Crystals that contain sodium and their calculated mean nearest-neighbour distance, formation energy and band gap

For 11 crystals that contain sodium, the table reports mean nearest-neighbour distance, formation energy and band gap as obtained from calculations with LDA. These calculations were carried out in CP2K 2026.2.

```
crystal	structure	mean nearest-neighbour distance (Å)	formation energy (eV/atom)	band gap (eV)
Na6SeC	P-6m2	2.59	0.20	0.00
NaGaTeSe	R3m	2.72	-0.10	0.00
Na2Mn2CS	P4mm	2.30	-0.22	0.00
NaYBi6	P4/mmm	3.38	-0.29	0.00
Na3Sb	P6_3/mmc	3.06	-0.45	0.47
NaBiO3	R3c	2.13	-1.19	0.57
NaLaTe2	R-3m	3.19	-1.39	1.16
Na4SnO3	Cc	2.14	-1.52	1.81
Na4I3F	Pm-3m	3.03	-1.69	3.66
Na2SO4	Fddd	1.72	-2.06	5.14
Na2TiMoO6	R3	1.94	-2.59	1.78
```

Crystals with a higher formation energy tend to have a smaller band gap. Na4I3F runs against this tendency when compared with Na2TiMoO6. Its formation energy is higher, with -1.69 eV/atom as opposed to -2.59 eV/atom. Its band gap, however, is larger, with 3.66 eV as opposed to 1.78 eV. At 0.20 eV/atom, the formation energy of Na6SeC is the highest in the set. At -2.59 eV/atom, that of Na2TiMoO6 is the lowest.